For 10 crystals of space group C2 that contain nitrogen, the table gives the formation energy and band gap, as calculated with PBEsol in CP2K 2026.2. No calculation is needed for the mean atomic mass, which follows from the formula.

| crystal | mean atomic mass (u) | formation energy (eV/atom) | band gap (eV) |
|---|---|---|---|
| Au4N3Cl3 | 93.63 | 0.6204 | 0.43 |
| Ge3Sn3N8 | 49.01 | 0.1904 | 0.40 |
| SiGe3Sn2N8 | 42.53 | -0.0592 | 1.09 |
| Si3Ge3N8 | 29.59 | -0.5773 | 2.64 |
| GaAlN2 | 31.18 | -0.8739 | 2.15 |
| TiMoN | 52.61 | -0.9767 | 0.00 |
| AlBN2 | 16.45 | -1.1685 | 2.55 |
| YAlN2 | 35.98 | -1.4324 | 1.85 |
| YScAl2N4 | 30.48 | -1.5305 | 0.84 |
| Zr2Hf2TiAlN6 | 58.19 | -1.8071 | 0.00 |

In most cases, the crystal with the higher mean atomic mass has the smaller band gap. Au4N3Cl3 and TiMoN go against this. Au4N3Cl3 has the higher mean atomic mass (93.63 u against 52.61 u), yet its band gap is larger: 0.43 eV against 0.00 eV.

As a rule, PBEsol gives band gaps that are smaller than measured ones. Whether each of these crystals can actually be made is not established by the calculations, and some are known only on paper.